## Table of crystals that contain indium with their computed mean nearest-neighbour distance and density

What you see in the table are the mean nearest-neighbour distance and density of 15 crystals that contain indium, calculated with optB88-vdW using CP2K. Unlike the other columns, the mean atomic mass is fixed by the formula alone.

```
crystal             mean nearest-neighbour distance (Å)  mean atomic mass (u)  density (g/cm³)
Al3In2As3P2 (R3m)                                 2.477                    60             4.01
Cs2InAgBr6 (Fm-3m)                                2.984                    97             4.66
AlIn2Sb2P (Cm)                                    2.652                    89             4.79
InCd2AgSe4 (I-42m)                                2.667                    95             5.33
In2Te3 (R-3m)                                     3.002                   122             6.26
GaIn5As5N (P3m1)                                  2.541                    86             5.29
Al2GaInSe6 (P-3m1)                                2.552                    71             4.74
GaInN2 (P3m1)                                     2.025                    53             6.27
In6Sb3AsP2 (P31m)                                 2.689                    99             5.11
InSe (C2/m)                                       2.730                    97             5.74
GaIn3As4 (P-43m)                                  2.593                    89             5.20
NaInO2 (R-3m)                                     2.297                    42             5.46
In2PN (P3m1)                                      2.307                    69             5.36
In2SbP (P3m1)                                     2.674                    96             5.01
Cs2NaInCl6 (Fm-3m)                                2.806                    62             3.47
```

Of all the crystals here, In2Te3 has the largest mean nearest-neighbour distance, at 3.002 Å, and GaInN2 has the smallest, at 2.025 Å. The mean nearest-neighbour distance and the mean atomic mass mostly go up together here. Where the mean nearest-neighbour distance is larger, the mean atomic mass is usually higher too. Not every pair fits. For Cs2NaInCl6 the mean nearest-neighbour distance is 2.806 Å and for AlIn2Sb2P it is 2.652 Å, so Cs2NaInCl6 is ahead there. Its mean atomic mass, however, is lower: 62 u for Cs2NaInCl6, 89 u for AlIn2Sb2P.